**Crystals with the cubic Laves structure: calculated density and volume per atom**

The following table summarises density and volume per atom for 14 crystals with the cubic Laves structure. The values were computed in VASP at the PBE level. The mean atomic mass follows directly from the formula of each crystal and is not a calculated result.

```
crystal  density (g/cm³)  volume per atom (Å³)  mean atomic mass (u)
FeC2                5.44                   8.1                  26.6
TmP2                7.20                  17.8                  77.0
CsIr2              13.28                  21.6                 172.5
BeAl2               2.18                  16.0                  21.0
BiTe2               8.31                  30.9                 154.7
ZrB2                5.96                  10.5                  37.6
Si2Sn               5.10                  19.0                  58.3
Ni2Cl               5.81                  14.6                  50.9
CsRh2               8.56                  21.9                 112.9
Y2Si                4.34                  26.2                  68.6
Sr2Be               2.53                  40.2                  61.4
Ge2I                6.09                  24.8                  90.7
AgBi2               9.02                  32.3                 175.3
CoC2                5.83                   7.9                  27.7
```

Crystals with a higher mean atomic mass tend to have a larger volume per atom as well, though not without exceptions. One departure from this is found for CsIr2 compared with Sr2Be. The mean atomic mass is higher for CsIr2 (172.5 u against 61.4 u), but the volume per atom is smaller (21.6 Å³ against 40.2 Å³). Of the crystals listed, Sr2Be has the largest volume per atom, at 40.2 Å³, and CoC2 the smallest, at 7.9 Å³.